**A table of crystals of space group P3m1 with their volume per atom, density of states near the Fermi level and density**

Calculations with rev-vdW-DF2 in VASP supply the volume per atom, density of states near the Fermi level and density of 12 crystals of space group P3m1, and these values make up the table below. The mean atomic mass in the table is not a result of the calculations. It follows directly from the chemical formula.

| crystal | mean atomic mass (u) | volume per atom (Å³) | DOS within 0.2 eV of the Fermi level (states/eV per atom) | density (g/cm³) |
|---|---|---|---|---|
| HfTeSe | 128.35 | 27.4 | 0.2 | 7.78 |
| Hf2PtTe2Se4 | 124.79 | 25.1 | 0.2 | 8.27 |
| WPbTe2S2 | 118.39 | 24.1 | 0.6 | 8.16 |
| Cr2PtTe4Se2 | 107.49 | 23.8 | 0.4 | 7.51 |
| GeTe | 100.11 | 30.4 | 0.1 | 5.47 |
| ZrTeSe | 99.27 | 27.6 | 0.2 | 5.97 |
| ZrPbAsN | 96.84 | 22.4 | 0.4 | 7.19 |
| Hf2TeS3 | 96.79 | 23.5 | 0.4 | 6.83 |
| Sn2TeSe2S | 92.50 | 26.7 | 0.5 | 5.76 |
| TiWSe3S | 83.45 | 20.5 | 0.3 | 6.76 |
| GaInAsCl | 73.73 | 27.4 | 0.3 | 4.47 |
| CuGeSb2S5 | 60.00 | 20.7 | 0.5 | 4.82 |

Among these crystals, Hf2PtTe2Se4 has the highest density and GaInAsCl the lowest. A general tendency may be observed here: the higher the density, the higher, as a rule, the mean atomic mass.

One exception is Hf2TeS3. Its density of 6.83 g/cm³ exceeds the 5.47 g/cm³ of GeTe, while its mean atomic mass, at 96.79 u, is lower than that of GeTe, at 100.11 u. The atoms of GeTe occupy 30.4 Å³ each, compared with 23.5 Å³ for those of Hf2TeS3. This difference in volume is what makes GeTe less dense than Hf2TeS3, even though its atoms are heavier on average. Grouping the table, we obtain a mean density of 7.63 g/cm³ for the 3 crystals that contain hafnium and of 6.23 g/cm³ for all others.

Calculations such as these cannot tell us whether every crystal listed can actually be made, and some are known only on paper.